### Values of minimum direct gaps for crystals of three elements

Below are 15 crystals of three elements with their minimum direct gaps. The values come from calculations with DD-RSH-CAM, run in VASP 6.6.1. The structures were relaxed with r2SCAN before these calculations. The mean atomic mass was not calculated with the other values. It is taken from the formula.

```
crystal          structure  minimum direct gap (eV)  mean atomic mass (u)
HfIrSb        half-Heusler                     1.61                164.16
ZrIrSb        half-Heusler                     2.27                135.07
BaMg2P2              P-3m1                     2.55                 49.58
Li2TiN2              P-3m1                     2.91                 17.95
LaLuSe3               Pnma                     3.30                110.16
Mg2SbN3             Cmc2_1                     3.30                 35.40
Si2PN3                P2_1                     3.64                 21.53
Li2SnN2              P-3m1                     3.71                 32.12
MgZnS2                 R3m                     4.67                 38.45
Rb2PtCl6             Fm-3m                     4.96                 64.30
Mg2AsN3             Cmc2_1                     5.04                 27.59
HfSnO4                Cmmm                     5.33                 60.20
Ba2SnO4             I4/mmm                     6.08                 65.34
Ba3P2O8               R-3m                     9.24                 46.30
RbZnF3    cubic perovskite                    11.64                 41.57
```

Knowing the mean atomic mass of a crystal here says little about its minimum direct gap. At 11.64 eV, the minimum direct gap of RbZnF3 is the largest here. The minimum direct gap of HfIrSb, 1.61 eV, is the smallest. Crystals that contain antimony, 3 of them, have a mean minimum direct gap of 2.39 eV. The remaining ones have a mean of 5.26 eV.